**Table of mean nearest-neighbour distance, effective electron mass and effective hole mass for crystals of space group P3m1 that contain sulfur**

This page collects 6 crystals of space group P3m1 that contain sulfur together with their mean nearest-neighbour distance, effective electron mass and effective hole mass, which we calculated with r2SCAN+D4 using the unnamed plane-wave code.

<table>
<tr><th>crystal</th><th>mean nearest-neighbour distance (Å)</th><th>electron mass (mₑ)</th><th>hole mass (mₑ)</th></tr>
<tr><td>Ga3InSe2S2</td><td>2.4409</td><td>0.17</td><td>0.40</td></tr>
<tr><td>Al4Se3S</td><td>2.4114</td><td>0.74</td><td>0.58</td></tr>
<tr><td>Al4TeSe2S</td><td>2.4689</td><td>0.48</td><td>0.32</td></tr>
<tr><td>MgHg3S4</td><td>2.5152</td><td>0.07</td><td>0.19</td></tr>
<tr><td>In4Se3S</td><td>2.6155</td><td>0.14</td><td>0.27</td></tr>
<tr><td>Ga4TeSe2S</td><td>2.4523</td><td>0.17</td><td>0.28</td></tr>
</table>

The mean nearest-neighbour distance ranges from 2.4114 Å for Al4Se3S up to 2.6155 Å for In4Se3S. Sorting the table by effective hole mass shows the mean nearest-neighbour distance mostly falling, so crystals with a larger effective hole mass usually have a smaller mean nearest-neighbour distance. Al4TeSe2S and Ga4TeSe2S break the pattern: Al4TeSe2S has the larger effective hole mass of the two (0.32 mₑ versus 0.28 mₑ), and still its mean nearest-neighbour distance (2.4689 Å) is larger than that of Ga4TeSe2S (2.4523 Å).